We calculated the lattice thermal conductivity at 300 K and maximum zone-centre phonon frequency without LO shift of 6 crystals of two elements with PBEsol, using VASP. The table collects the results. The column with the mean atomic mass needs no calculation. The formula fixes it.

```
crystal           lattice thermal conductivity at 300 K (W/(m K))  mean atomic mass (u)  max. phonon at Γ, no LO shift (cm⁻¹)
La2Se3 (P-3m1)                                                  1                102.95                                 175.4
ZnF2 (rutile)                                                   8                 34.46                                 506.6
LiO (C2/m)                                                     12                 11.47                                 879.8
CaSe (rock salt)                                               15                 59.52                                 181.8
OsSb2 (Pnnm)                                                   25                144.58                                 234.3
Si2Sn (I4_1/amd)                                               37                 58.29                                 434.0
```

The maximum zone-centre phonon frequency without LO shift ranges from 175.4 cm⁻¹ for La2Se3 up to 879.8 cm⁻¹ for LiO. Crystals with a higher mean atomic mass mostly have a lower maximum zone-centre phonon frequency without LO shift. Compare OsSb2 and La2Se3. The mean atomic mass of OsSb2 is higher, 144.58 u against 102.95 u, but its maximum zone-centre phonon frequency without LO shift is higher: 234.3 cm⁻¹ against 175.4 cm⁻¹.